## Calculated effective hole mass and Debye temperature of crystals of three elements

Using GPAW 26.7.0, the effective hole mass and Debye temperature of 8 crystals of three elements were calculated with PBEsol. The results are tabulated below.

| crystal | structure | hole mass (mₑ) | elastic Debye temperature (K) |
|---|---|---|---|
| LuNbO4 | I4_1/amd | 1.5 | 334.33 |
| CsBiS2 | R-3m | 0.7 | 213.85 |
| Ca4Bi2O | I4/mmm | 0.2 | 268.17 |
| Ba2TeS5 | Cmm2 | 0.7 | 276.55 |
| Al8SbAs7 | Pm | 0.3 | 357.87 |
| NbCoSi | half-Heusler | 0.5 | 556.37 |
| NaLi5Sb2 | P3m1 | 0.4 | 315.24 |
| Al4AsP3 | P-43m | 0.3 | 482.42 |

Of the listed crystals, NbCoSi has the highest Debye temperature, at 556.37 K, and CsBiS2 the lowest, at 213.85 K. No consistent tendency links the Debye temperature to the effective hole mass among the listed crystals.